Below are calculated values for 8 crystals with the hcp structure. The table gives the basal-plane Drude plasma energy, Debye temperature and longitudinal speed of sound, computed with PBEsol in GPAW.

| crystal | basal-plane Drude plasma energy (eV) | elastic Debye temperature (K) | longitudinal speed of sound (km/s) |
|---|---|---|---|
| Mg | 7.520 | 393.6 | 5.99 |
| Ag | 9.095 | 238.2 | 3.92 |
| Cd | 7.674 | 190.7 | 3.10 |
| Be | 6.098 | 1474.5 | 13.26 |
| K | 4.266 | 97.8 | 2.48 |
| Li | 6.405 | 382.2 | 6.12 |
| Pb | 8.760 | 107.3 | 2.32 |
| Ru | 8.567 | 576.2 | 7.09 |

The basal-plane Drude plasma energy ranges from 4.266 eV for K to 9.095 eV for Ag. The data give no clear trend between the longitudinal speed of sound and the basal-plane Drude plasma energy.